Given below are mean nearest-neighbour distance, band gap and density of 8 crystals that contain oxygen, as calculated with BLYP+D3 using SIESTA. Mean atomic masses are taken from the formulas, not from the calculations.

```
crystal              mean nearest-neighbour distance (Å)  band gap (eV)  density (g/cm³)  mean atomic mass (u)
SiGeSnO6 (P1)                                       1.74           2.45            4.060                 35.05
SiO2 (rutile)                                       1.79           4.87            4.068                 20.03
Al2GaInO6 (R3)                                      1.94           2.82            5.413                 33.45
ZnCdO2 (Cmmm)                                       2.05           0.22            5.732                 52.45
ZnO (rock salt)                                     2.16           0.98            6.669                 40.69
Mg3ZnS2O2 (Cmmm)                                    2.27           2.07            3.390                 29.30
Rb2K2Br2O (I4/mmm)                                  2.98           0.92            2.796                 60.71
Cs2Rb2Br2O (I4/mmm)                                 3.02           0.21            3.458                 87.51
```

A larger band gap mostly goes with a smaller mean nearest-neighbour distance here. Against this trend, the mean nearest-neighbour distance of Mg3ZnS2O2 (2.27 Å) is larger than that of ZnCdO2 (2.05 Å), even though the band gap of Mg3ZnS2O2 (2.07 eV) is larger than that of ZnCdO2 (0.22 eV). Of all entries, Cs2Rb2Br2O has the largest mean nearest-neighbour distance (3.02 Å) and SiGeSnO6 the smallest (1.74 Å). Measured band gaps are usually larger than those calculated with BLYP+D3. Calculations of this kind do not show whether all of these crystals can be made. Some exist only on paper.